### Computed density of states near the Fermi level and lattice parameter a for a set of crystals of space group Pm-3m that contain nitrogen

This table contains calculated density of states near the Fermi level and lattice parameter a for 10 crystals of space group Pm-3m that contain nitrogen. Method: LDA. Code: VASP.

```
crystal	DOS within 0.2 eV of the Fermi level (states/eV per atom)	a (Å)
Ni4N	1.550	3.640
Mn3RhN	1.250	3.682
Mg3GaN	0.287	4.207
LaSc3N	1.239	4.543
Sc4C3N	0.570	4.557
Zr3InN4	0.299	4.570
Y3CuN	1.196	4.642
Y3ZnN	0.811	4.668
YIn3N4	0.091	4.676
InBi3N4	0.202	4.969
```

The table shows a broad inverse relation between lattice parameter a and density of states near the Fermi level: a larger lattice parameter a usually accompanies a lower density of states near the Fermi level. An exception is Y3CuN: its lattice parameter a is larger than that of Mg3GaN (4.642 Å against 4.207 Å), yet its density of states near the Fermi level is higher (1.196 states/eV per atom against 0.287 states/eV per atom). Comparison of Y3ZnN with Zr3InN4 gives a further exception. For lattice parameter a, Y3ZnN gives 4.668 Å and Zr3InN4 gives 4.570 Å, so Y3ZnN has the larger lattice parameter a. For density of states near the Fermi level, Y3ZnN gives 0.811 states/eV per atom and Zr3InN4 gives 0.299 states/eV per atom, so the density of states near the Fermi level of Y3ZnN is higher. No crystal in the table exceeds Ni4N in density of states near the Fermi level (1.550 states/eV per atom), and none falls below YIn3N4 (0.091 states/eV per atom). Crystals that contain indium (3 in the table) average 0.197 states/eV per atom in density of states near the Fermi level, against 0.986 states/eV per atom for the others. Pair with matching lattice parameter a but differing density of states near the Fermi level: LaSc3N (4.543 Å, 1.239 states/eV per atom) and Zr3InN4 (4.570 Å, 0.299 states/eV per atom).